### Lattice parameters a for crystals with the spinel structure that contain sulfur: calculated values

For 10 crystals with the spinel structure that contain sulfur, the lattice parameters a were calculated with PBE, using VASP, and are collected in the following table. Unlike the other columns, the mean atomic mass follows from the formula and not from the calculations.

```
crystal  mean atomic mass (u)  a (Å)
Lu2HgS4                 96.97  11.15
Lu2CdS4                 84.37  11.11
Tb2CoS4                 72.15  10.96
Lu2ZnS4                 77.65  10.84
Sc2CdS4                 47.22  10.83
ZnIn2S4                 60.47  10.74
Al2HgS4                 54.68  10.40
Cr2FeS4                 41.15   9.99
Ni2CuS4                 44.17   9.60
CoNi2S4                 43.51   9.39
```

A tendency can be seen for the mean atomic mass to be higher where the lattice parameter a is larger. An exception is seen with Tb2CoS4 and Lu2ZnS4: Tb2CoS4 has the larger lattice parameter a (10.96 Å against 10.84 Å), yet its mean atomic mass (72.15 u) is lower than that of Lu2ZnS4 (77.65 u). When one element is exchanged for heavier members of the same group, as in Lu2ZnS4 10.84 Å, Lu2CdS4 11.11 Å, Lu2HgS4 11.15 Å, the lattice parameter a rises at each step.